# Density and minimum optical phonon frequency in crystals that contain niobium

For this comparison I took 8 crystals that contain niobium and calculated their density and minimum optical phonon frequency with PET-OMat-S, using UPET.

```
crystal,density (g/cm³),min. optical phonon at Γ (cm⁻¹)
NbV3O8 (P2/m),4.68,-106.8
Nb3V2N5 (C2/m),7.32,-96.7
HfNbN2 (Pmmn),11.02,130.8
TiNbAl2Co4 (Pmm2),6.87,131.1
TaNbVSi6 (P2),6.43,132.2
Ta3Nb2VN6 (Pm),11.22,148.7
NbAl3 (I4/mmm),4.50,175.5
Ti4Nb4C5 (Cm),6.14,177.2
```

If I sort the table by density, Ta3Nb2VN6 comes out on top at 11.22 g/cm³ and NbAl3 at the bottom at 4.50 g/cm³. The minimum optical phonon frequency tells me little about the density here. The two do not seem to be related in any clear way. Splitting the table in two, I get a mean density of 9.85 g/cm³ for the 3 crystals that contain nitrogen and of 5.72 g/cm³ for the rest. The minimum optical phonon frequency barely separates HfNbN2 (130.8 cm⁻¹) from TiNbAl2Co4 (131.1 cm⁻¹). The density does, at 11.02 g/cm³ against 6.87 g/cm³. A word on reading the table: negative entries are really imaginary frequencies, and any such entry means the crystal is not stable in this arrangement.